Here are calculated minimum direct gaps for 10 crystals of two elements. The calculations were done with LDA in Elk 10.4.9. All structures come from an earlier relaxation with rVV10. The mean atomic mass column comes from the chemical formula alone.

```
crystal  structure  mean atomic mass (u)  minimum direct gap (eV)
BN             R3m                    12                     4.51
BN           P-6m2                    12                     4.29
BN        P6_3/mmc                    12                     3.44
PbO         P4/nmm                   112                     2.02
WSe2      P6_3/mmc                   114                     1.37
MoSe2     P6_3/mmc                    85                     1.30
WTe2           R3m                   146                     0.98
WTe2      P6_3/mmc                   146                     0.88
GaP       P6_3/mmc                    50                     0.83
PbTe     rock salt                   167                     0.76
```

Of all entries, BN (R3m) has the largest minimum direct gap, at 4.51 eV, and PbTe has the smallest, at 0.76 eV. I see a general tendency for a larger minimum direct gap to go with a lower mean atomic mass. One case against the trend: for WSe2 the minimum direct gap is 1.37 eV and the mean atomic mass is 114 u, for GaP the minimum direct gap is 0.83 eV and the mean atomic mass is 50 u. The larger minimum direct gap here comes with the higher mean atomic mass.